## Crystals that contain silicon compared by mean nearest-neighbour distance, formation energy and density

The table below gives the calculated mean nearest-neighbour distance, formation energy and density of 9 crystals that contain silicon, obtained with PW91 in VASP 6.6.1. The mean atomic mass is not a calculated result but follows from the formula.

```
crystal      structure  mean nearest-neighbour distance (Å)  formation energy (eV/atom)  density (g/cm³)  mean atomic mass (u)
Pd6Si2Ge           P-6                               2.5052                       -0.63              9.5                  85.3
SiGe2               Pm                               2.4301                        0.03              4.2                  57.8
TaSi3Ge4         P-4m2                               2.4521                        0.37              5.0                  69.5
Si7Ge            P-43m                               2.3779                        0.01              2.7                  33.7
SiTe2            I-42d                               2.5497                       -0.04              4.4                  94.4
Si3Ge3Sn2           Cm                               2.4747                        0.08              4.4                  67.4
Si3Ge4Sn         P-4m2                               2.4735                        0.07              4.3                  61.7
Ti2SiGe           Pmma                               2.6082                       -0.40              4.6                  49.1
SiC        zinc blende                               1.8967                       -0.28              3.2                  20.0
```

At the top end, Ti2SiGe reaches a mean nearest-neighbour distance of 2.6082 Å, and at the bottom end SiC has 1.8967 Å. On the whole, the mean nearest-neighbour distance is larger where the density is higher. Compare TaSi3Ge4 and SiTe2: 5.0 g/cm³ against 4.4 g/cm³ for the density, but 2.4521 Å against 2.5497 Å for the mean nearest-neighbour distance, so the mean nearest-neighbour distance of TaSi3Ge4 is smaller despite its higher density. Pd6Si2Ge and Ti2SiGe go against the tendency too. Although the density of Pd6Si2Ge (9.5 g/cm³) is higher than that of Ti2SiGe (4.6 g/cm³), the mean nearest-neighbour distance of Pd6Si2Ge (2.5052 Å) is smaller than that of Ti2SiGe (2.6082 Å).